**Crystals that contain boron: density and volume per atom**

For 16 crystals that contain boron, the density and volume per atom were calculated with SevenNet-0, using SevenNet, and are listed in the table. Unlike the other columns, the mean atomic mass is taken from the formula, not calculated.

| crystal | structure | density (g/cm³) | volume per atom (Å³) | mean atomic mass (u) |
|---|---|---|---|---|
| BN | zinc blende | 3.476 | 5.9 | 12.4 |
| BN | wurtzite | 3.450 | 6.0 | 12.4 |
| Fe3CoB4 | Pm | 7.091 | 7.9 | 33.7 |
| Co3NiB2 | Fmm2 | 8.193 | 8.7 | 42.9 |
| FeCoB | Cm | 7.890 | 8.8 | 41.9 |
| CrAlB3 | Cm | 4.118 | 9.0 | 22.3 |
| ScAl2BN4 | Pm | 3.345 | 10.3 | 20.7 |
| TiMoB2 | I4_1md | 6.628 | 10.4 | 41.4 |
| Al2InBN4 | Pm | 4.567 | 10.7 | 29.5 |
| HfCdB2O6 | R-3 | 6.068 | 11.2 | 40.9 |
| BP | R-3m | 2.944 | 11.8 | 20.9 |
| NbGe2B | R3m | 6.827 | 15.1 | 62.2 |
| SrTi2B2O7 | R32 | 2.712 | 16.2 | 26.4 |
| AlBSbN | Cm | 4.412 | 16.3 | 43.4 |
| LaB2 | I4/mmm | 4.861 | 18.3 | 53.5 |
| Al2InBP4 | Pmm2 | 3.268 | 19.3 | 37.9 |

Among these crystals, Co3NiB2 has the highest density (8.193 g/cm³) and SrTi2B2O7 the lowest (2.712 g/cm³). In most cases, a crystal whose density is higher also has a higher mean atomic mass. For Fe3CoB4 and AlBSbN, the relation is reversed. The density of Fe3CoB4 is higher (7.091 g/cm³ against 4.412 g/cm³), but its mean atomic mass is lower (33.7 u against 43.4 u). AlBSbN has heavier atoms than Fe3CoB4, yet it is less dense. This is explained by its volume per atom of 16.3 Å³, compared with 7.9 Å³, as density is mass over volume per atom. The same kind of exception appears for BN (zinc blende) and SrTi2B2O7. Of the two, BN (zinc blende) has the higher density, 3.476 g/cm³ against 2.712 g/cm³, but its mean atomic mass is lower: 12.4 u against 26.4 u for SrTi2B2O7. SrTi2B2O7 is the less dense of the two even though its atoms are heavier. The reason is that they take up more room, 16.2 Å³ per atom against 5.9 Å³ for BN (zinc blende), and density is mean atomic mass over volume per atom. The mean density is 7.725 g/cm³ among the 3 crystals that contain cobalt and 4.360 g/cm³ among those that do not. Not all of these crystals have necessarily been made. Calculations like these cannot tell, and some exist only on paper.